# Calculated densities of states near the Fermi level of crystals of space group P-6m2 that contain carbon

The table lists the densities of states near the Fermi level of 9 crystals of space group P-6m2 that contain carbon, calculated with LDA in SIESTA. The crystal structures had been relaxed with PBEsol before these calculations. The mean atomic masses were derived from the formulas alone.

| crystal | DOS within 0.2 eV of the Fermi level (states/eV per atom) | mean atomic mass (u) |
|---|---|---|
| AlGaW4C2 | 0.55 | 107 |
| GaHg2BC2 | 0.42 | 84 |
| ZrWC2 | 0.18 | 75 |
| Ge3C | 0.23 | 57 |
| NbMo2CN2 | 0.29 | 54 |
| GaAg2BC2 | 0.24 | 53 |
| ZrMoC2 | 0.20 | 53 |
| Na2GaBC2 | 0.14 | 25 |
| Li2GaBC2 | 0.10 | 20 |

AlGaW4C2 had the highest density of states near the Fermi level, at 0.55 states/eV per atom, and Li2GaBC2 the lowest, at 0.10 states/eV per atom. A higher mean atomic mass tended to go with a higher density of states near the Fermi level. An exception appeared between ZrWC2 and GaAg2BC2. The mean atomic mass was 75 u for ZrWC2 and 53 u for GaAg2BC2, but the density of states near the Fermi level was 0.18 states/eV per atom and 0.24 states/eV per atom, so the density of states near the Fermi level of ZrWC2 was lower.